# Calculated density, band gap and effective hole mass for crystals that contain zinc

Listed here are 10 crystals that contain zinc together with their density, band gap and effective hole mass. The values were computed with r2SCAN+D3(BJ) in the unnamed plane-wave code. The mean atomic mass in the table is not a result of the calculations. It follows directly from the chemical formula.

```
crystal	structure	density (g/cm³)	band gap (eV)	hole mass (mₑ)	mean atomic mass (u)
ZnCd3TeSe3	R3m	5.644	1.1	0.247	95.89
ZnSiSe3	R-3	5.154	1.3	0.372	66.08
NaScZn4N4	P2/m	5.733	1.3	0.388	38.55
ZnCdSn2O4	P4/nmm	6.559	1.1	0.601	59.90
Zn2AlAgS4	I-42m	4.075	2.5	0.700	49.23
ZnSn3O4	I4mm	6.029	1.5	1.010	60.69
ZnAl3GaCdO8	R3m	5.354	3.6	1.091	32.60
ScZn3InO6	R3m	5.555	1.9	1.134	41.08
Zn3AlInO6	R3m	5.780	1.9	1.178	39.45
ZnAl2SiO6	I4/m	4.032	2.6	1.713	24.34
```

The effective hole mass ranges from 0.247 mₑ for ZnCd3TeSe3 to 1.713 mₑ for ZnAl2SiO6. In general, the effective hole mass is larger where the band gap is larger. Against the tendency, ZnSiSe3 shows a larger band gap than ZnCdSn2O4 (1.3 eV against 1.1 eV) together with a smaller effective hole mass (0.372 mₑ against 0.601 mₑ). Of the crystals listed, 6 contain oxygen. Their mean effective hole mass is 1.121 mₑ, while that of the others is 0.427 mₑ.